## Extinction coefficient at 589 nm, reflectance at 589 nm and mean nearest-neighbour distance of crystals of three elements

Listed below are 6 crystals of three elements with their extinction coefficient at 589 nm, reflectance at 589 nm and mean nearest-neighbour distance, as obtained from rMS-RPBEl calculations in VASP.

| crystal | extinction coefficient at 589 nm | reflectance at 589 nm (%) | mean nearest-neighbour distance (Å) |
|---|---|---|---|
| NbCo2Ag (Pm-3m) | 3.9 | 60.37 | 2.55 |
| SiSnAs2 (I-42d) | 3.6 | 58.21 | 2.51 |
| NbCo2Ag (Heusler) | 3.3 | 55.01 | 2.59 |
| CdSiAs2 (I-42d) | 0.9 | 43.47 | 2.45 |
| FeRuSi4 (P4/mmm) | 1.8 | 43.05 | 2.36 |
| FeRuSi4 (Pmma) | 1.7 | 42.49 | 2.34 |

A tendency is seen for the mean nearest-neighbour distance to be larger where the reflectance at 589 nm is higher. Against this tendency, the mean nearest-neighbour distance of NbCo2Ag (Pm-3m) (2.55 Å) is smaller than that of NbCo2Ag (Heusler) (2.59 Å), even though the reflectance at 589 nm of NbCo2Ag (Pm-3m) (60.37 %) is higher than that of NbCo2Ag (Heusler) (55.01 %). The highest reflectance at 589 nm in the table is found for NbCo2Ag (Pm-3m) (60.37 %), the lowest for FeRuSi4 (Pmma) (42.49 %).